Density of states near the Fermi level, Fermi velocity, transverse speed of sound and Poisson's ratio for a set of elemental crystals

Calculations with VASP at the PBEsol level have now been completed for 8 elemental crystals, and the table gives their density of states near the Fermi level, Fermi velocity, transverse speed of sound and Poisson's ratio.

```
crystal  structure  DOS within 0.2 eV of the Fermi level (states/eV per atom)  mean Fermi velocity (×10⁵ m/s)  transverse speed of sound (km/s)  Poisson's ratio
Gd             fcc                                                       2.08                            2.79                               1.5           0.2619
Fe             fcc                                                       1.64                            3.78                               4.5           0.2383
Sb             bcc                                                       0.60                           14.71                               1.9           0.3300
Cu            R-3m                                                       0.30                           10.24                               2.5           0.3425
Cu             fcc                                                       0.30                           10.99                               2.5           0.3412
Au             fcc                                                       0.28                           13.39                               1.1           0.4342
Pb         diamond                                                       0.28                            8.23                               1.0           0.3684
Ag        P6_3/mmc                                                       0.27                           13.53                               1.8           0.3671
```

Among these crystals, Au has the highest Poisson's ratio (0.4342) and Fe the lowest (0.2383). As a rule, a higher density of states near the Fermi level goes along with a lower Poisson's ratio in this table. Against this trend, Au has a higher density of states near the Fermi level than Ag (0.28 states/eV per atom and 0.27 states/eV per atom), but its Poisson's ratio of 0.4342 is higher than the 0.3671 of Ag.